Below are 14 crystals of space group Immm that contain oxygen. Their density, Young's modulus and bulk modulus were calculated using SevenNet-l3i5 as implemented in SevenNet 0.13.0.

| crystal | density (g/cm³) | Young's modulus (GPa) | bulk modulus (GPa) |
|---|---|---|---|
| Si3GeO8 | 4.69 | 410 | 258 |
| HfTa3O8 | 9.61 | 192 | 246 |
| ZrHf2Si4SnO16 | 6.23 | 319 | 240 |
| Si3SnO8 | 5.04 | 341 | 229 |
| ZrSi2SnO8 | 5.23 | 300 | 228 |
| HfV3O8 | 5.81 | 231 | 219 |
| RuGe3O8 | 6.14 | 284 | 212 |
| Hf3TiO8 | 8.06 | 249 | 212 |
| TiSiSn2O8 | 5.59 | 256 | 198 |
| HfGeSn2O8 | 7.13 | 227 | 184 |
| Ta3CrO8 | 8.30 | 167 | 181 |
| Nb3CrO8 | 5.21 | 169 | 180 |
| Ca2Hf4ZnSnO12 | 7.53 | 211 | 169 |
| MoPb3O8 | 7.94 | 90 | 88 |

On the whole, the bulk modulus is higher where the Young's modulus is higher. Not every pair fits. RuGe3O8 has a Young's modulus of 284 GPa and HfTa3O8 one of 192 GPa, yet the bulk modulus of RuGe3O8 (212 GPa) is lower than that of HfTa3O8 (246 GPa). Of the crystals listed, 5 contain silicon. Their mean Young's modulus is 325 GPa, compared with 202 GPa for the rest. The Young's modulus ranges from 90 GPa for MoPb3O8 to 410 GPa for Si3GeO8. Bear in mind that some of these crystals exist only on paper, and calculations of this kind do not tell us which can be made.